Density of states near the Fermi level and net spin moment per atom for a set of films with (110) faces

The table lists the density of states near the Fermi level and net spin moment per atom of 7 films with (110) faces, calculated with r2SCAN in VASP 6.6.1. The geometries come from an earlier relaxation with PBEsol.

```
crystal       crystal structure                    film  DOS within 0.2 eV of the Fermi level (states/eV per atom)  net moment per atom (μB)
ZrGaCo2(110)            Heusler                   8.5 Å                                                       0.54                     0.307
Al2CoRu(110)             P4/mmm                   4.1 Å                                                       0.55                     0.358
MnAu4(110)                 I4/m                   9.1 Å                                                       0.29                     0.901
MgFeRh2(110)                  –  8 Å, Mg at the surface                                                       0.42                     1.211
MnGaCo2(110)            Heusler                   8.0 Å                                                       0.75                     1.359
AlFe3(110)                Fm-3m                   6.0 Å                                                       0.65                     1.888
MnCo(110)             CsCl type                   6.0 Å                                                       0.91                     2.497
```

- MnCo(110) has the highest density of states near the Fermi level in the table, 0.91 states/eV per atom, and MnAu4(110) the lowest, 0.29 states/eV per atom.
- In most pairs of crystals, the one with the higher density of states near the Fermi level also has the larger net spin moment per atom.
- ZrGaCo2(110) goes against this: its density of states near the Fermi level is higher than that of MnAu4(110) (0.54 states/eV per atom against 0.29 states/eV per atom), yet its net spin moment per atom is smaller (0.307 μB against 0.901 μB).
- The 4 crystals that contain cobalt average 0.69 states/eV per atom in density of states near the Fermi level, the others 0.45 states/eV per atom.